Listed below are the energy above the bulk and work function of 8 single layers. All values are calculated, with vdW-DF-cx as the method and SIESTA as the program.

| crystal | energy above the bulk (J/m²) | work function (eV) |
|---|---|---|
| Sn3S2 | 0.51 | 4.462 |
| HfTaSe4 | 0.39 | 4.999 |
| CoSBr | 0.36 | 5.495 |
| NbMoSe4 | 0.46 | 5.587 |
| VSnS4 | 0.45 | 5.869 |
| CoCl2 | 0.29 | 6.118 |
| TiSnS4 | 0.42 | 6.235 |
| CoO2 | 0.53 | 7.707 |

The energy above the bulk ranges from 0.29 J/m² for CoCl2 to 0.53 J/m² for CoO2. A comparison of work function and energy above the bulk across the table reveals no clear trend. An almost identical work function, 5.495 eV for CoSBr and 5.587 eV for NbMoSe4, does not lead to a similar energy above the bulk. The values are 0.36 J/m² and 0.46 J/m².